Calculated minimum direct gaps of crystals that contain zinc

Listed below are the calculated minimum direct gaps of 13 crystals that contain zinc. The calculations were done with optB88-vdW in CP2K. The crystal structures used here had been relaxed beforehand with r2SCAN. The column with the mean atomic mass contains no calculated values. These follow from the formula of each crystal.

```json
[
  {"crystal": "ZnCdTe2", "structure": "P3m1", "mean atomic mass (u)": 108.25, "minimum direct gap (eV)": 0.6},
  {"crystal": "ZnTe", "structure": "R3m", "mean atomic mass (u)": 96.49, "minimum direct gap (eV)": 1.1},
  {"crystal": "Zn4CdTe4Se", "structure": "R3m", "mean atomic mass (u)": 96.33, "minimum direct gap (eV)": 0.3},
  {"crystal": "ZnIn2Se4", "structure": "I-4", "mean atomic mass (u)": 87.27, "minimum direct gap (eV)": 1.0},
  {"crystal": "HfZnCu2Se4", "structure": "I-42m", "mean atomic mass (u)": 85.86, "minimum direct gap (eV)": 0.9},
  {"crystal": "Ba2ZnN2", "structure": "I4/mmm", "mean atomic mass (u)": 73.61, "minimum direct gap (eV)": 0.6},
  {"crystal": "ZnSe", "structure": "R3m", "mean atomic mass (u)": 72.18, "minimum direct gap (eV)": 1.2},
  {"crystal": "CdZnS2", "structure": "P3m1", "mean atomic mass (u)": 60.48, "minimum direct gap (eV)": 1.2},
  {"crystal": "Zn3SeS2", "structure": "Imm2", "mean atomic mass (u)": 56.54, "minimum direct gap (eV)": 1.7},
  {"crystal": "ZnO", "structure": "R3m", "mean atomic mass (u)": 40.69, "minimum direct gap (eV)": 0.8},
  {"crystal": "MgZn2O3", "structure": "P3m1", "mean atomic mass (u)": 33.84, "minimum direct gap (eV)": 1.2},
  {"crystal": "Mg4Zn3O7", "structure": "R-3m", "mean atomic mass (u)": 28.95, "minimum direct gap (eV)": 2.1},
  {"crystal": "Mg2ZnO3", "structure": "P3m1", "mean atomic mass (u)": 27.00, "minimum direct gap (eV)": 2.0}
]
```

- Looking down the table, one sees that the minimum direct gap mostly runs opposite to the mean atomic mass: crystals with a higher mean atomic mass usually have a smaller minimum direct gap.
- The trend does not hold for ZnTe and Ba2ZnN2. Although ZnTe has the higher mean atomic mass of the two (96.49 u against 73.61 u), its minimum direct gap is larger than that of Ba2ZnN2 (1.1 eV against 0.6 eV).
- The minimum direct gap ranges from 0.3 eV for Zn4CdTe4Se to 2.1 eV for Mg4Zn3O7.
- For the 3 crystals that contain magnesium, the mean minimum direct gap comes to 1.8 eV. The other crystals give a mean of 0.9 eV.
- The mean atomic mass hardly distinguishes ZnTe (96.49 u) from Zn4CdTe4Se (96.33 u), but the minimum direct gap does: 1.1 eV against 0.3 eV.